## Elastic constant C33, mean nearest-neighbour distance and minimum direct gap of crystals that contain tin

To get a feel for how such data can be read, we start from a table of 12 crystals that contain tin. Their elastic constant C33, mean nearest-neighbour distance and minimum direct gap were calculated with PBE in the unnamed code.

```
crystal,structure,C33 (GPa),mean nearest-neighbour distance (Å),minimum direct gap (eV)
Sn2PbTe2Se,P3m1,36.4,3.11,0.219
GeSnTeSe,R3m,34.5,2.87,0.431
Si4Ge5Sn,I-4m2,116.7,2.46,0.282
Si9Sn,I-4m2,138.2,2.40,0.299
Si14GeSn,P-42m,140.1,2.39,0.331
RbKSn2O3,R-3m,32.7,2.36,1.281
Sr2TiSnO6,P4/mmm,296.0,2.14,2.325
HfCd2SnO6,R3,199.3,2.11,1.839
SnO2,rutile,376.2,2.09,0.680
SnO2,P3_221,43.1,1.97,1.934
GeSnC6,P-42m,523.8,1.77,0.917
HfSi2SnO8,I-4m2,431.6,1.72,2.623
```

If we sort the table by elastic constant C33, GeSnC6 comes out on top with 523.8 GPa, and RbKSn2O3 sits at the bottom with 32.7 GPa. There is a clear inverse trend between the mean nearest-neighbour distance and the elastic constant C33. On the whole, the crystals with a larger mean nearest-neighbour distance show a lower elastic constant C33. Not every pair follows the trend, however. Si4Ge5Sn has a larger mean nearest-neighbour distance than RbKSn2O3, with 2.46 Å compared with 2.36 Å, but its elastic constant C33 of 116.7 GPa is higher than the 32.7 GPa of RbKSn2O3. We see the same kind of exception when we compare Si14GeSn with SnO2 (P3_221). The mean nearest-neighbour distance of Si14GeSn is larger, 2.39 Å rather than 1.97 Å, but its elastic constant C33 is higher, with 140.1 GPa for Si14GeSn and 43.1 GPa for SnO2 (P3_221).